This entry records the volume per atom, estimated Vickers hardness and bulk modulus of 12 crystals of four elements. The values came from PET-MAD-S 1.6 calculations run in UPET 0.3.1.

\begin{tabular}{lrrrr}
\hline
crystal & structure & volume per atom (Å³) & estimated Vickers hardness (GPa) & bulk modulus (GPa) \\
\hline
Al2B4AsP5 & Pmm2 & 14.58 & 13.5 & 121 \\
Ga5AsP2N2 & Cm & 16.61 & 9.6 & 103 \\
AlGa2As2N & I-4m2 & 18.45 & 7.8 & 91 \\
Al3AsPN & P3m1 & 17.61 & 6.9 & 95 \\
Si3Ge3Sn2C2 & R3m & 19.09 & 6.7 & 86 \\
Al5Ga3As4P4 & Cm & 22.09 & 6.4 & 72 \\
Al2In4As3N3 & Cm & 19.29 & 5.7 & 92 \\
Al2InAsP2 & P3m1 & 23.00 & 5.6 & 70 \\
AlGa3Sb2P2 & P3m1 & 24.46 & 5.5 & 63 \\
Al3GaSbAs3 & Pm & 24.41 & 5.5 & 62 \\
Al2In3Sb3As2 & R3m & 29.93 & 3.7 & 50 \\
Ga2In2Sb3P & R3m & 29.78 & 3.6 & 47 \\
\hline
\end{tabular}

The table showed a tendency for the bulk modulus to be lower in crystals whose volume per atom was larger. One case ran the other way: Al2In4As3N3, with the larger volume per atom (19.29 Å³ against 18.45 Å³ for AlGa2As2N), had a bulk modulus of 92 GPa, higher than the 91 GPa of AlGa2As2N. The highest bulk modulus in the table was found for Al2B4AsP5, at 121 GPa. The lowest bulk modulus was that of Ga2In2Sb3P, at 47 GPa.